So we have 17 crystals of the CdI2 type. For each, the table shows the density and lattice parameter c, calculated with optB88-vdW. The code was SIESTA.

```
crystal,density (g/cm³),c (Å)
Ag2Pt,13.5,7.1821
MgI2,4.4,6.8844
SiTe2,5.3,6.7904
TaSe2,8.2,6.2967
HfSe2,7.3,6.2036
TaS2,7.0,5.8811
ZrS2,3.8,5.8129
HfS2,6.1,5.8082
CdCl2,4.0,5.7848
ZnCl2,3.5,5.7569
SnS2,4.3,5.7407
CoCl2,3.5,5.7099
IrTe2,9.5,5.6860
PtS2,7.5,5.1069
Ta2C,14.8,4.9568
V2C,5.8,4.5177
SnO2,6.1,4.4799
```

Here's a pair worth a look. Lattice parameter c: 5.7099 Å for CoCl2, 5.6860 Å for IrTe2. Close. Density: 3.5 g/cm³ and 9.5 g/cm³. Not close. In this set of crystals, the lattice parameter c and the density don't show a clear connection. There are 3 crystals here that contain tantalum. On average their density is 10.0 g/cm³, against 6.0 g/cm³ for the remaining ones.